Calculations with PBEsol, carried out in VASP, provide the mean nearest-neighbour distance and net spin moment per atom of the 10 sheets that contain phosphorus listed in the table below.

| crystal | mean nearest-neighbour distance (Å) | net moment per atom (μB) |
|---|---|---|
| MnPTe3 | 2.514 | 0.344 |
| Mn2AsPTe6 | 2.525 | 0.391 |
| Cr2AsPS8 | 2.161 | 0.500 |
| CrPSe4 | 2.268 | 0.500 |
| CrPCl | 2.333 | 0.667 |
| Cr2PTe2 | 2.458 | 0.703 |
| Mn2AsPSe6 | 2.381 | 0.796 |
| MnPSe3 | 2.302 | 0.905 |
| MnPS3 | 2.139 | 0.952 |
| Mn2AsPO6 | 1.735 | 1.000 |

On the whole, the net spin moment per atom is smaller where the mean nearest-neighbour distance is larger. Compared with Cr2AsPS8, Mn2AsPSe6 has the larger mean nearest-neighbour distance (2.381 Å against 2.161 Å) and nevertheless the larger net spin moment per atom (0.796 μB against 0.500 μB), contrary to the tendency.